### Maximum atomic spin moment and density of states near the Fermi level across crystals of three elements

For 9 crystals of three elements I calculated the maximum atomic spin moment and density of states near the Fermi level with rSCAN, using VASP 6.6.1, and collected the results below. The crystal structures were relaxed with PBEsol beforehand. No calculation is behind the mean atomic mass. It is read off the formula.

| crystal | structure | max. spin moment of an atom (μB) | mean atomic mass (u) | DOS within 0.2 eV of the Fermi level (states/eV per atom) |
|---|---|---|---|---|
| CrAgTe2 | P-3m1 | 3.428 | 103.77 | 0.266 |
| FeCuBr4 | Cmmm | 3.760 | 73.17 | 0.503 |
| MnNi2Si | Heusler | 3.639 | 50.10 | 0.517 |
| AlCoPt2 | R3m | 1.652 | 119.02 | 0.531 |
| SrFePt | Imma | 2.920 | 112.85 | 0.551 |
| FePd2Pt | Heusler | 3.466 | 115.94 | 0.677 |
| Fe2CoNi2 | I4mm | 2.854 | 57.60 | 0.695 |
| TiNb2O6 | P-3m1 | 0.680 | 36.63 | 0.928 |
| Ni2PdPt | Pmmm | 0.879 | 104.72 | 1.137 |

Of all the crystals here, TiNb2O6 has the smallest maximum atomic spin moment, 0.680 μB, and FeCuBr4 the largest, 3.760 μB. On the whole, density of states near the Fermi level goes down as maximum atomic spin moment goes up: where the maximum atomic spin moment is larger, the density of states near the Fermi level tends to be lower. Compare MnNi2Si and CrAgTe2: MnNi2Si has a maximum atomic spin moment of 3.639 μB and CrAgTe2 one of 3.428 μB, so MnNi2Si has the larger maximum atomic spin moment. Its density of states near the Fermi level is higher, though: 0.517 states/eV per atom for MnNi2Si, 0.266 states/eV per atom for CrAgTe2. The maximum atomic spin moment hardly differs between CrAgTe2 (3.428 μB) and FePd2Pt (3.466 μB), yet the density of states near the Fermi level does: 0.266 states/eV per atom against 0.677 states/eV per atom.